**Computed elastic constant C11 and longitudinal speed of sound for crystals of space group I4/mcm**

The table lists 10 crystals of space group I4/mcm with their elastic constant C11 and longitudinal speed of sound. All values were calculated with PET-OMAD-S in UPET 0.3.1.

| crystal | C11 (GPa) | longitudinal speed of sound (km/s) |
|---|---|---|
| InAgI2 | 30.8 | 2.3 |
| Sr5Ge3H | 61.1 | 3.7 |
| Ta2Si | 292.9 | 4.8 |
| Sc2Ir | 153.1 | 4.3 |
| Ta2Co | 311.1 | 4.4 |
| Ti5AlSb2 | 222.8 | 5.7 |
| NbV4Si3 | 384.9 | 7.4 |
| Nb5Sn3 | 298.7 | 5.4 |
| Cr2B | 477.2 | 8.4 |
| KAuF4 | 29.5 | 2.7 |

In general, a higher longitudinal speed of sound goes with a higher elastic constant C11. Ti5AlSb2 and Ta2Co go against this. Ti5AlSb2 has a higher longitudinal speed of sound (5.7 km/s against 4.4 km/s), yet its elastic constant C11 is lower (222.8 GPa against 311.1 GPa). The elastic constant C11 is highest for Cr2B (477.2 GPa) and lowest for KAuF4 (29.5 GPa).